# Computed values of density, lattice parameter c and volume per atom for crystals with the rutile structure

Values of density, lattice parameter c and volume per atom are given for 12 crystals with the rutile structure. All were obtained from PBEsol calculations performed with Quantum ESPRESSO.

| crystal | density (g/cm³) | c (Å) | volume per atom (Å³) |
|---|---|---|---|
| BeF2 | 3.47 | 2.54 | 7.50 |
| WO2 | 10.86 | 2.68 | 11.00 |
| ZnH2 | 4.46 | 2.70 | 8.37 |
| CoGe2 | 6.95 | 3.07 | 16.27 |
| MoO2 | 6.31 | 3.16 | 11.22 |
| CoF2 | 4.77 | 3.18 | 11.25 |
| MnF2 | 4.00 | 3.27 | 12.85 |
| CdF2 | 5.43 | 3.51 | 15.33 |
| MgCl2 | 2.44 | 3.70 | 21.60 |
| PbF2 | 6.69 | 3.89 | 20.29 |
| LaH2 | 4.92 | 4.12 | 15.86 |
| NaO2 | 2.37 | 4.65 | 12.85 |

The lattice parameter c ranges from 2.54 Å for BeF2 to 4.65 Å for NaO2. The table shows a tendency for the volume per atom to rise with the lattice parameter c. NaO2 departs from this tendency: its lattice parameter c is larger than that of CoGe2 (4.65 Å against 3.07 Å), yet its volume per atom is smaller (12.85 Å³ against 16.27 Å³).